**Computed band gap and formation energy for crystals of space group Pmm2 that contain lead**

Using r2SCAN in GPAW, band gap and formation energy were calculated for 13 crystals of space group Pmm2 that contain lead, and the table gives the results. The mean atomic mass needs no calculation of the crystal, since the formula fixes it.

```
crystal,band gap (eV),mean atomic mass (u),formation energy (eV/atom)
BaPbPBr,0.345,113.9,-0.97
GePb6C5,0.000,114.7,1.22
GeSnPbC,0.000,102.6,0.77
SnPb3S4,0.631,108.6,-0.62
ZnPbSeS,0.637,95.9,-0.58
Si3Sn4Pb,0.000,95.8,0.19
SnPb3Se4,0.275,132.0,-0.60
ZrHfPb2O6,2.610,78.0,-2.73
SnPbTeS,0.000,121.4,-0.40
Ba2TiPbO6,0.696,62.6,-2.62
CaPbPBr,0.165,89.5,-0.96
GeSnPb3C3,0.000,106.1,1.04
Ge7Pb,0.000,89.5,0.09
```

In most cases, the band gap is smaller where the formation energy is higher. Compare ZnPbSeS with CaPbPBr: ZnPbSeS has the higher formation energy, −0.58 eV/atom against −0.96 eV/atom, and still its band gap (0.637 eV) is larger than that of CaPbPBr (0.165 eV).

As with any calculation of this kind, there is no indication of whether all these crystals can be made. Some exist only on paper.